For 11 crystals of three elements, volume per atom and density as calculated with PBE using the unnamed plane-wave code. Unlike the other columns, mean atomic mass follows directly from the formula.

```
crystal	mean atomic mass (u)	volume per atom (Å³)	density (g/cm³)
ScPdC4 (F-43m)	33.2	10.61	5.20
ZnCd3Te4 (P4/mmm)	114.1	27.67	6.85
Cd2SeO (P-4m2)	79.9	22.46	5.91
Sc2SnS (P4/mmm)	60.2	23.20	4.31
GaIn3P2 (P4/mmm)	79.4	26.10	5.05
Mg3ZnS4 (P-4m2)	33.3	22.36	2.47
Mg5CdS6 (P4/mmm)	35.5	18.44	3.20
HfBiBr2 (P4/mmm)	136.8	26.61	8.54
Al3B2P (Cmmm)	22.3	20.38	1.81
RbTaAs2 (P6/mmm)	104.1	35.71	4.84
Al4CoRu3 (Im-3m)	58.8	13.14	7.42
```

Density and mean atomic mass tend to rise together in this table. An exception is Al4CoRu3: its density is higher than that of RbTaAs2 (7.42 g/cm³ against 4.84 g/cm³), yet its mean atomic mass is lower (58.8 u against 104.1 u). Although its atoms are heavier, RbTaAs2 has the lower density of the two. Its volume per atom, 35.71 Å³ compared with 13.14 Å³ for Al4CoRu3, more than offsets the extra mass.

Densities here are likely slightly too low, since PBE usually overestimates volumes slightly.